# Calculated values for films that contain gold: density of states near the Fermi level and work function

For 15 films that contain gold, the density of states near the Fermi level and work function were computed with the unnamed code using HSE06. The values are collected in the table below. The structures used here are those obtained from a preceding relaxation with r2SCAN.

```json
[
  {"crystal": "Zn5Au(10-10)", "crystal structure": "P-62m", "film": "12.4 Å", "DOS within 0.2 eV of the Fermi level (states/eV per atom)": 0.190, "work function (eV)": 3.7},
  {"crystal": "Ag8Au(110)", "crystal structure": "I4/mmm", "film": "18.2 Å", "DOS within 0.2 eV of the Fermi level (states/eV per atom)": 0.218, "work function (eV)": 4.1},
  {"crystal": "AuSnSb(001)", "crystal structure": "P2_13", "film": "10.0 Å", "DOS within 0.2 eV of the Fermi level (states/eV per atom)": 0.254, "work function (eV)": 4.4},
  {"crystal": "Ag3Au2(10-11)", "crystal structure": "R-3m", "film": "9.9 Å", "DOS within 0.2 eV of the Fermi level (states/eV per atom)": 0.258, "work function (eV)": 4.4},
  {"crystal": "LaCuAuGe2(100)", "crystal structure": "I-4m2", "film": "10.7 Å", "DOS within 0.2 eV of the Fermi level (states/eV per atom)": 0.290, "work function (eV)": 4.0},
  {"crystal": "SrZnAu5(100)", "crystal structure": "I-4m2", "film": "3.6 Å", "DOS within 0.2 eV of the Fermi level (states/eV per atom)": 0.312, "work function (eV)": 4.7},
  {"crystal": "TiAu4(101)", "crystal structure": "I4/m", "film": "16.9 Å", "DOS within 0.2 eV of the Fermi level (states/eV per atom)": 0.315, "work function (eV)": 5.0},
  {"crystal": "InAu3Sb2(110)", "crystal structure": "I4/mmm", "film": "11.2 Å", "DOS within 0.2 eV of the Fermi level (states/eV per atom)": 0.367, "work function (eV)": 4.7},
  {"crystal": "Sc3AuRu2(101)", "crystal structure": "P4/mmm", "film": "12.3 Å", "DOS within 0.2 eV of the Fermi level (states/eV per atom)": 0.387, "work function (eV)": 3.3},
  {"crystal": "Y5AuTe4(001)", "crystal structure": "I4/m", "film": "9.1 Å", "DOS within 0.2 eV of the Fermi level (states/eV per atom)": 0.488, "work function (eV)": 3.2},
  {"crystal": "AuO(001)", "crystal structure": "C2/c", "film": "10.2 Å", "DOS within 0.2 eV of the Fermi level (states/eV per atom)": 0.561, "work function (eV)": 6.0},
  {"crystal": "Ta8Au(001)", "crystal structure": "I4/mmm", "film": "6.8 Å", "DOS within 0.2 eV of the Fermi level (states/eV per atom)": 0.672, "work function (eV)": 4.1},
  {"crystal": "Nb8Au(110)", "crystal structure": "I4/mmm", "film": "13.7 Å", "DOS within 0.2 eV of the Fermi level (states/eV per atom)": 0.847, "work function (eV)": 4.5},
  {"crystal": "V8Au(101)", "crystal structure": "I4/mmm", "film": "8.7 Å", "DOS within 0.2 eV of the Fermi level (states/eV per atom)": 0.861, "work function (eV)": 3.7},
  {"crystal": "Zr4AgAu(110)", "crystal structure": "P4/mmm", "film": "4.6 Å", "DOS within 0.2 eV of the Fermi level (states/eV per atom)": 0.948, "work function (eV)": 4.0}
]
```

Ordering the crystals by density of states near the Fermi level does not bring any clear order into their values of work function.